Calculated maximum gap near the Fermi level and maximum atomic spin moment of point defects in crystals that contain oxygen

Below are 16 point defects in crystals that contain oxygen with their maximum gap near the Fermi level and maximum atomic spin moment, each calculated with PBE+D3(BJ) using VASP. A separate method, PBE, supplies the relaxed crystal structures used here.

```
crystal,crystal structure,defect,max. gap near the Fermi level (eV),max. spin moment of an atom (μB)
GeO2,P4_2/mnm,"F interstitial, cell of 25 atoms",1.2,0.540
SiGeO4,C2,6.25% N,1.8,0.527
Bi4BrCl3O4,Amm2,"Bi interstitial, cell of 25 atoms",1.5,0.428
AlGaO3,R3c,"Ga vacancy, cell of 39 atoms",3.4,0.411
GaInO3,R-3,"Ga vacancy, cell of 39 atoms",1.3,0.407
SiO2,P6_322,"As-doped, cell of 36 atoms",2.3,0.389
Mg2SiO4,spinel,"Ag-doped, cell of 56 atoms",3.2,0.380
ZnBeO2,I-42d,"Ag-doped, cell of 40 atoms",1.8,0.322
Al3GaO6,Cm,"Ge-doped, cell of 40 atoms",2.5,0.318
Al3BiO6,R3,"Ge-doped, cell of 40 atoms",1.6,0.287
Na2HgO2,I4/mmm,"Na-on-Hg antisite, cell of 25 atoms",1.6,0.286
BaBe3O4,P-62c,"Be vacancy (4-fold site), cell of 63 atoms",4.2,0.270
NaAlO2,R-3m,"Pb-doped, +1.2% biaxial strain in the (0001) plane, cell of 28 atoms",2.2,0.241
Mg3Zn2O5,R-3m,"Zn vacancy, cell of 39 atoms",2.8,0.175
CdSnO3,R32,"In-doped, cell of 30 atoms",0.5,0.142
AlInO3,P6_3/mmc,"Mg-doped, cell of 30 atoms",2.1,0.123
```

The table reveals no clear link between the maximum atomic spin moment and the maximum gap near the Fermi level. The Be vacancy in BaBe3O4 shows the largest maximum gap near the Fermi level in the table, at 4.2 eV, while In-doped CdSnO3 shows the smallest maximum gap near the Fermi level, at 0.5 eV. The maximum atomic spin moment hardly differs between the Ga vacancy in AlGaO3 and the Ga vacancy in GaInO3, at 0.411 μB and 0.407 μB, while the maximum gap near the Fermi level differs clearly, at 3.4 eV and 1.3 eV.